### Computed elastic constant C11 and elastic constant C12 of some crystals of three elements

Calculations with SevenNet-l3i5+D3(BJ) in SevenNet give the elastic constant C11 and elastic constant C12 of the 13 crystals of three elements collected in the table.

| crystal | C11 (GPa) | C12 (GPa) |
|---|---|---|
| HfGe5N8 (I-4) | 153.32 | 237.7 |
| ZnGeN2 (R3m) | 291.31 | 133.4 |
| AlB5As6 (P-6m2) | 214.08 | 122.0 |
| MgTiO3 (cubic perovskite) | 355.60 | 105.2 |
| YNiSb (half-Heusler) | 184.08 | 72.0 |
| YScF6 (P-3m1) | 158.65 | 67.1 |
| HfSeS (P3m1) | 118.08 | 34.0 |
| Zn3In2Te6 (P3m1) | 58.89 | 32.5 |
| GaInSe2 (P-6m2) | 64.99 | 32.0 |
| CuAgI2 (P3m1) | 43.50 | 30.8 |
| CaIn2Te4 (I-4) | 49.46 | 18.5 |
| RbTlO (P4/nmm) | 15.97 | 18.2 |
| Sr2I3Br (P3m1) | 24.69 | 10.3 |

As a rule, though not always, the crystals whose elastic constant C12 is higher are also those whose elastic constant C11 is higher. Compare HfGe5N8 with MgTiO3. The elastic constant C12 of HfGe5N8 is 237.7 GPa, that of MgTiO3 105.2 GPa, and yet the elastic constant C11 of HfGe5N8 (153.32 GPa) is lower than that of MgTiO3 (355.60 GPa).